**Table: surface energy and mean nearest-neighbour distance for films with (001) faces that contain oxygen**

The table below lists the surface energy and mean nearest-neighbour distance of 8 films with (001) faces that contain oxygen, all calculated with LDA in CP2K.

| crystal | crystal structure | film | surface energy (J/m²) | mean nearest-neighbour distance (Å) |
|---|---|---|---|---|
| SnO2(001) | Fd-3m | 4.5 Å | 1.06 | 2.02 |
| NaSbO2(001) | C2/c | 8.7 Å | 0.59 | 2.05 |
| VO2(001) | rutile | 5.6 Å | 1.56 | 1.76 |
| CdO(001) | rock salt | 14.1 Å | 0.85 | 2.33 |
| Al2Ge2O7(001) | C2/c | 13.7 Å | 1.52 | 1.72 |
| TiO2(001) | I4_1/amd | 9.7 Å | 1.42 | 1.91 |
| ZrTiO4(001) | P2/c | 10.3 Å | 1.30 | 1.92 |
| GeO2(001) | rutile | 7.2 Å | 2.64 | 1.81 |

The mean nearest-neighbour distance ranges from 1.72 Å for Al2Ge2O7(001) up to 2.33 Å for CdO(001). There is a rough trend that the surface energy is lower where the mean nearest-neighbour distance is larger. GeO2(001) and Al2Ge2O7(001) go the other way. Although the mean nearest-neighbour distance of GeO2(001) (1.81 Å) is larger than that of Al2Ge2O7(001) (1.72 Å), the surface energy of GeO2(001) (2.64 J/m²) is higher than that of Al2Ge2O7(001) (1.52 J/m²).